For 15 crystals that contain antimony, the volume per atom and formation energy were calculated with PBEsol. The calculations were run in VASP 6.6.1, and the results are collected in the table.

| crystal | volume per atom (Å³) | formation energy (eV/atom) |
|---|---|---|
| In4BSb4As (R-3m) | 24.0 | 0.226 |
| InBSbAs (R3m) | 20.8 | 0.143 |
| Al3BSb2As2 (Pmm2) | 23.3 | 0.016 |
| Bi4Sb3As (R3m) | 31.3 | 0.013 |
| InSbTe2S (Cm) | 27.8 | −0.002 |
| CdSb (Pbca) | 28.4 | −0.005 |
| Mo3Sb7 (Im-3m) | 21.7 | −0.064 |
| Al3Ga2Sb4As (Cm) | 27.7 | −0.149 |
| Ta3NbGe4Bi2Sb2 (I4mm) | 19.3 | −0.178 |
| In2SbCl (R-3m) | 28.5 | −0.264 |
| InCdSbSe (R3m) | 31.6 | −0.286 |
| Al4SbAs2N (Pmm2) | 20.1 | −0.320 |
| ScGaSb2 (C222_1) | 22.8 | −0.488 |
| Na4Sb3Br3 (Cm) | 30.0 | −0.792 |
| SmSbTe (P4/nmm) | 28.3 | −1.088 |

No clear relation between formation energy and volume per atom is seen in this table. The 3 crystals that contain boron have a mean formation energy of 0.128 eV/atom, the others one of −0.302 eV/atom.